## Table of minimum direct gaps for crystals that contain arsenic

For 15 crystals that contain arsenic I ran PBE0 calculations in VASP to get the minimum direct gaps. The values are in the table. I used structures relaxed beforehand with PBEsol. Unlike the other columns, the mean atomic mass is not computed but read off the formula.

```
crystal             minimum direct gap (eV)  mean atomic mass (u)
In6Sb3AsP2 (Pmm2)                      1.12                 99.26
RuSbAs (Pmn2_1)                        1.71                 99.25
GaIn3As4 (P-43m)                       1.34                 89.23
Al2In5SbAs6 (Imm2)                     1.15                 85.67
GaInAs2 (P3m1)                         1.05                 83.60
Mg4AsI5 (P-62m)                        2.82                 80.66
AlIn2As3 (I-4m2)                       1.71                 80.23
Ga3SbAs2 (Imm2)                        1.69                 80.13
FePdAs2Se2 (P2_1)                      1.99                 78.34
AlGa4SbAs4 (I-4m2)                     1.83                 72.73
RuAsP (Pmn2_1)                         2.27                 68.99
Al4Sb3As (R3m)                         1.75                 68.52
Al2Ga4As5P (P3m1)                      2.32                 61.54
Al3SbAs2 (I-4m2)                       2.56                 58.76
Li3As (Fm-3m)                          4.05                 23.94
```

- The minimum direct gap runs from 1.05 eV for GaInAs2 up to 4.05 eV for Li3As.
- The mean atomic mass and the minimum direct gap tend to move in opposite directions in this table, although a few rows break the pattern.
- I note Mg4AsI5 as an exception. Against Al4Sb3As, it has the higher mean atomic mass (80.66 u against 68.52 u), while its minimum direct gap is larger (2.82 eV against 1.75 eV).
- There is one more case of this kind. Although the mean atomic mass of RuSbAs (99.25 u) is higher than that of GaInAs2 (83.60 u), the minimum direct gap of RuSbAs is larger, 1.71 eV compared with 1.05 eV for GaInAs2.
- Taking only the 5 crystals that contain indium, I get a mean minimum direct gap of 1.27 eV. The others give 2.30 eV.